The table below lists formation energy and refractive index for 11 crystals that contain chlorine. All values were calculated with LDA in the unnamed plane-wave code.

| crystal | structure | formation energy (eV/atom) | long-wavelength refractive index |
|---|---|---|---|
| Pb4ICl7 | Pm | -1.2844 | 2.47 |
| ZrPCl | P3m1 | -1.2421 | 3.30 |
| Ba4I7Cl | Pm | -2.2794 | 2.16 |
| Rb2TeBr3Cl3 | Fmm2 | -1.4107 | 2.08 |
| BaCl2 | Pnma | -2.8227 | 1.88 |
| Ba4ICl7 | Pm | -2.7431 | 1.93 |
| Sr4ICl7 | Pm | -2.6621 | 1.92 |
| Ba4I5Cl3 | Pm | -2.4291 | 2.06 |
| Rb2TeBrCl5 | I4mm | -1.4608 | 2.00 |
| Rb2TeCl6 | Fm-3m | -1.4887 | 1.96 |
| Rb2TeBr5Cl | I4mm | -1.3642 | 2.16 |

- The refractive index of ZrPCl is the highest in the set (3.30). The refractive index of BaCl2 is the lowest (1.88).
- Sorting by formation energy roughly sorts by refractive index too. A higher formation energy mostly means a higher refractive index.
- Rb2TeBrCl5 and Ba4I7Cl go against this. Rb2TeBrCl5 has the higher formation energy (-1.4608 eV/atom against -2.2794 eV/atom), yet its refractive index is lower: 2.00 against 2.16.